## Crystals that contain silver and their calculated density and elastic constant C11

The following table holds calculated values. It gives the density and elastic constant C11 for 10 crystals that contain silver. The calculations used LDA in CP2K 2026.2. The mean atomic mass is fixed by the composition. It was not calculated.

| crystal | structure | density (g/cm³) | mean atomic mass (u) | C11 (GPa) |
|---|---|---|---|---|
| CdAg | CsCl type | 10.3 | 110.14 | 114.48 |
| Ag2Te | antifluorite | 8.1 | 114.45 | 67.43 |
| AlCuAg | P3m1 | 7.7 | 66.13 | 184.72 |
| CrAgTeSe | R3m | 6.9 | 91.61 | 95.78 |
| Ag2HgSiTe4 | I-42m | 6.6 | 119.35 | 65.66 |
| GaAgTe2 | I-42d | 6.1 | 108.20 | 71.70 |
| YAgO2 | P6_3/mmc | 6.1 | 57.19 | 190.27 |
| InAgSe2 | P3m1 | 5.9 | 95.16 | 73.69 |
| GaAgSe2 | I-42d | 5.9 | 83.88 | 86.88 |
| Al2CuAgTe4 | I-42m | 5.5 | 91.97 | 76.23 |

In most cases, the crystal with the higher mean atomic mass has the lower elastic constant C11. CdAg and Al2CuAgTe4 go against this tendency. The mean atomic mass of CdAg is higher, at 110.14 u against 91.97 u. Yet its elastic constant C11 is higher, at 114.48 GPa against 76.23 GPa. Of the crystals in the table, 5 contain tellurium. For these, the elastic constant C11 averages 75.36 GPa. For the rest, it averages 130.01 GPa.

LDA tends to underestimate volumes slightly. The densities it gives are thus slightly high.